### A look at distance to the site's neighbours and substitution energy across point defects in crystals that contain potassium

We calculated distance to the site's neighbours and substitution energy for 11 point defects in crystals that contain potassium with r2SCAN, using the unnamed code, and put the results in the table below.

\begin{tabular}{lrrrr}
\hline
crystal & crystal structure & defect & mean distance to neighbours (Å) & substitution energy (eV) \\
\hline
K6Si2O7 & P2\_1/c & F-doped, cell of 30 atoms & 1.6878 & 1.472 \\
KCaCO3F & P-6m2 & Na-doped, cell of 28 atoms & 2.7621 & 0.445 \\
KZnF3 & cubic perovskite & Cu-doped, cell of 40 atoms & 2.0216 & 2.677 \\
KCdSb & P4/nmm & S-doped, cell of 24 atoms & 2.8918 & -0.444 \\
K4PCl & R-3m & C-doped, cell of 24 atoms & 3.1170 & 5.825 \\
K2AuBr4 & P4/mmm & Rb-doped, cell of 28 atoms & 3.4855 & -0.049 \\
KCuH3 & I4/mcm & Y-doped, cell of 40 atoms & 2.4245 & -2.267 \\
K2PtC2 & P-3m1 & P-doped, cell of 30 atoms & 1.5915 & 0.887 \\
K2NbSbO6 & Pmm2 & Na-doped, cell of 40 atoms & 2.7893 & 0.246 \\
K3I2Cl & P-3m1 & S-doped, cell of 24 atoms & 3.3594 & 2.801 \\
KHgAs & P6\_3/mmc & Al-doped, cell of 24 atoms & 2.4627 & 0.159 \\
\hline
\end{tabular}

As far as this table goes, distance to the site's neighbours and substitution energy look unrelated. The range of distance to the site's neighbours runs from 1.5915 Å for P-doped K2PtC2 up to 3.4855 Å for Rb-doped K2AuBr4.